The minimum direct gap and mean nearest-neighbour distance in the following table were computed in VASP with PBE, for 8 films that contain selenium.

\begin{tabular}{lrrrr}
\hline
crystal & crystal structure & film & minimum direct gap (eV) & mean nearest-neighbour distance (Å) \\
\hline
PbSe(110) & rock salt & 13.1 Å & 1.0 & 2.91 \\
Zn3CdHg2Se6(010) & Cm & 6.3 Å & 1.3 & 2.49 \\
Sb4Te5Se(010) & Cm & 6.3 Å & 0.5 & 2.79 \\
Cs3RbNa2Au6Se6(010) & – & 11 Å, Na at the surface & 1.4 & 2.76 \\
Sn2Pb3SeS4(11-20) & R3m & 8.5 Å & 1.2 & 2.71 \\
Mg2SeS(11-20) & R3m & 8.3 Å & 3.0 & 2.44 \\
Si7Se2S12(110) & – & 14 Å, Se at the surface & 2.2 & 2.14 \\
BiSb3Te3Se3(010) & Cm & 8.3 Å & 1.1 & 2.71 \\
\hline
\end{tabular}

Of all the crystals here, Mg2SeS(11-20) has the largest minimum direct gap (3.0 eV), while Sb4Te5Se(010) has the smallest (0.5 eV). As a rule, a larger mean nearest-neighbour distance goes with a smaller minimum direct gap in this table, with some exceptions. This does not hold for Cs3RbNa2Au6Se6(010) and Sn2Pb3SeS4(11-20). Although Cs3RbNa2Au6Se6(010) has a larger mean nearest-neighbour distance, 2.76 Å against 2.71 Å, its minimum direct gap of 1.4 eV is larger than the 1.2 eV of Sn2Pb3SeS4(11-20).